For 7 crystals that contain silicon, the following table gives the maximum atomic spin moment and density of states near the Fermi level as calculated with PBEsol in GPAW.

| crystal | structure | max. spin moment of an atom (μB) | DOS within 0.2 eV of the Fermi level (states/eV per atom) |
|---|---|---|---|
| MnSi | zinc blende | 2.513 | 0.6 |
| MnCr3Si4 | R3 | 0.969 | 0.9 |
| VPd3Pt2Si3 | Pm | 1.717 | 0.5 |
| ZrIrMo2Si4 | Pm | 0.371 | 0.7 |
| Fe2NiSi | F-43m | 2.477 | 1.0 |
| TiMnSi2Pb2 | C2/m | 3.510 | 0.7 |
| MnCo3Si3Pb | R3 | 1.477 | 0.6 |

No crystal here goes above the maximum atomic spin moment of TiMnSi2Pb2, which is 3.510 μB, or below that of ZrIrMo2Si4, which is 0.371 μB. Sorting by density of states near the Fermi level leaves the maximum atomic spin moment scattered without a clear pattern.

Keep in mind that these calculations say nothing about whether every crystal here can be made, and some are known only on paper.